**Table of transverse speed of sound and maximum zone-centre phonon frequency without LO shift for crystals that contain antimony**

The table lists transverse speed of sound and maximum zone-centre phonon frequency without LO shift for 8 crystals that contain antimony, calculated at the PBEsol level with the unnamed plane-wave code.

| crystal | structure | transverse speed of sound (km/s) | max. phonon at Γ, no LO shift (cm⁻¹) |
|---|---|---|---|
| GaIn5Sb6 | P3m1 | 1.9 | 198 |
| InSb | zinc blende | 1.9 | 174 |
| AlIn6Sb7 | R3 | 1.9 | 288 |
| GaIn6Sb7 | R3 | 1.9 | 198 |
| In6BSb7 | R3 | 2.0 | 482 |
| LiLuRhSb | F-43m | 2.4 | 353 |
| LiYRhSb | F-43m | 2.7 | 344 |
| LiScRhSb | F-43m | 2.9 | 379 |

As a rule, though not strictly, maximum zone-centre phonon frequencies without LO shift and transverse speeds of sound rise together in this table. Compare In6BSb7 with LiYRhSb: the maximum zone-centre phonon frequency without LO shift is 482 cm⁻¹ against 344 cm⁻¹, while the transverse speed of sound is 2.0 km/s against 2.7 km/s, so the transverse speed of sound of In6BSb7 is lower despite its higher maximum zone-centre phonon frequency without LO shift. For the 5 crystals that contain indium, the mean transverse speed of sound comes to 1.9 km/s, while the other crystals give 2.7 km/s.